Table 1 lists the distance to the site's neighbours and change in volume per atom of 6 point defects in crystals that contain ruthenium, calculated at the GFN1-xTB level with tblite 0.8.0.

```
crystal	crystal structure	defect	mean distance to neighbours (Å)	change in volume (%)
Ru	hcp	Pt-doped, cell of 36 atoms	2.76	0.8
RhRu9	P-6m2	2.78% Pd	2.74	0.4
TiRu3O8	Cmmm	Cl-doped, cell of 24 atoms	2.35	6.6
Ru2O3	C2/c	4.17% F	2.29	1.5
RuO2	P4_2/mnm	Ir-doped, cell of 24 atoms	2.08	1.0
IrRu3O8	Pmmm	6.25% N	1.91	0.1
```

The distance to the site's neighbours and the change in volume per atom do not appear to be related in any systematic way here. At 2.76 Å, the distance to the site's neighbours of Pt-doped Ru is the largest in the table. That of IrRu3O8 with 6.25% N, 1.91 Å, is the smallest.